## Calculated density and Fermi velocity of crystals of space group R3m

Each row gives the calculated density and Fermi velocity for one of 9 crystals of space group R3m. The calculations used WC, run in SIESTA 5.4.2.

| crystal | density (g/cm³) | mean Fermi velocity (×10⁵ m/s) |
|---|---|---|
| BSbAsP | 5.31 | 12.9 |
| ZrTiSiN | 5.40 | 4.7 |
| ZrVSiN | 5.73 | 3.2 |
| AgInTe2 | 5.83 | 3.2 |
| CdCuO2 | 6.40 | 2.1 |
| LuScBiSb | 8.53 | 7.1 |
| ZrTaSiN | 9.01 | 4.1 |
| HfTiCN | 9.64 | 6.7 |
| HfVCN | 10.24 | 4.1 |

No clear relation between Fermi velocity and density is apparent in this table. Of all entries, HfVCN has the highest density, at 10.24 g/cm³. BSbAsP has the lowest, at 5.31 g/cm³.